# Films that contain arsenic: ionisation energy, electron affinity and minimum direct gap

For 7 films that contain arsenic, the ionisation energy, electron affinity and minimum direct gap were calculated at the r2SCAN+D3(BJ) level using GPAW 26.7.0. The results are collected in the following table. The geometries used here come from an earlier relaxation with r2SCAN.

| crystal | crystal structure | film | ionisation energy (eV) | electron affinity (eV) | minimum direct gap (eV) |
|---|---|---|---|---|---|
| Al3As2P(11-20) | P3m1 | 4.0 Å | 6.074 | 3.6 | 2.57 |
| GaInAs2(11-20) | R3m | 4.2 Å | 5.451 | 3.5 | 2.09 |
| AlGa2As2P(010) | Imm2 | 7.9 Å | 5.476 | 4.1 | 1.80 |
| BAs(110) | zinc blende | 8.5 Å | 5.416 | 4.7 | 1.59 |
| AlIn2As3(100) | I-4m2 | 10.5 Å | 5.198 | 4.1 | 1.26 |
| AlGa2SbAs2(100) | I-4m2 | 8.2 Å | 5.016 | 4.0 | 1.14 |
| AlGa4As5(010) | Cm | 6.0 Å | 5.370 | 4.8 | 1.02 |

Reading down the electron affinity column, the largest value is that of AlGa4As5(010), 4.8 eV, and the smallest value is that of GaInAs2(11-20), 3.5 eV. The minimum direct gap and the electron affinity tend to run in opposite directions: where the minimum direct gap is larger, the electron affinity is usually smaller. The trend does not hold for every pair. BAs(110) has the larger minimum direct gap (1.59 eV against 1.14 eV), yet its electron affinity is larger than that of AlGa2SbAs2(100) (4.7 eV against 4.0 eV).